## Results for crystals that contain bromine: minimum direct gaps

For 9 crystals that contain bromine, the table gives the minimum direct gaps. The values come from calculations with PW91, carried out in SIESTA. No calculation enters the mean atomic mass. It is derived from the formula of each crystal.

```
crystal                     mean atomic mass (u)  minimum direct gap (eV)
Cs5RbBr6 (P2/m)                           102.45                     4.40
NaBr (CsCl type)                           51.45                     3.58
CsBrF6 (R-3)                               40.85                     3.79
Na3BrCl2 (P-6m2)                           36.63                     3.99
CsCaBr3 (cubic perovskite)                 82.54                     4.73
CsCdBr3 (cubic perovskite)                 97.01                     0.84
Na3LiBr4 (P-43m)                           49.44                     4.41
SrHgPBr (Pmm2)                             99.77                     1.14
Na3CuBr4 (P-43m)                           56.52                     1.93
```

No clear trend links the minimum direct gap to the mean atomic mass here. The minimum direct gap is largest for CsCaBr3 (4.73 eV). It is smallest for CsCdBr3 (0.84 eV).